**Crystals that contain potassium, calculated volume per atom and net spin moment per atom**

For 6 crystals that contain potassium, the table lists volume per atom and net spin moment per atom as calculated at the LDA level in CP2K 2026.2.

| crystal | structure | volume per atom (Å³) | net moment per atom (μB) |
|---|---|---|---|
| KCoF3 | cubic perovskite | 12.4 | 0.60 |
| KTiPBr | R3m | 22.5 | 0.25 |
| KMg9Co2 | P6/mmm | 23.0 | 0.00 |
| KTiPI | R3m | 25.0 | 0.25 |
| K4CrCuS4 | I222 | 23.7 | 0.30 |
| KTiPCl | R3m | 20.8 | 0.24 |

I see no clear relation between volume per atom and net spin moment per atom in this table. The net spin moment per atom ranges from 0.00 μB for KMg9Co2 to 0.60 μB for KCoF3.